### Effective hole mass, band gap and formation energy across crystals that contain yttrium

This section reports the effective hole mass, band gap and formation energy of 6 crystals that contain yttrium. The values were computed at the PBEsol level using CP2K. The mean atomic mass is not a calculated result. It follows directly from the chemical formula.

```
crystal,structure,mean atomic mass (u),hole mass (mₑ),band gap (eV),formation energy (eV/atom)
YIn3C3,P6_3/mmc,67.06,0.2,0.5,0.5117
YTaS4,P2/c,66.35,0.4,1.0,-1.4667
YScAl2N4,P2/m,30.48,0.5,0.5,-1.5251
Y2Ge2Te5,P-3m1,106.79,0.5,0.8,-0.7718
Y3Ga2InN6,Cm,50.42,0.6,1.2,-0.8876
YScIn2N4,R-3m,52.44,0.6,1.9,-0.9234
```

The band gap and the effective hole mass tend to increase together. The tendency does not hold for YTaS4 and YScAl2N4: YTaS4 has the larger band gap, 1.0 eV against 0.5 eV, but a smaller effective hole mass, 0.4 mₑ against 0.5 mₑ. Averaged over the 3 crystals that contain indium, the band gap is 1.2 eV. The remaining crystals average 0.8 eV.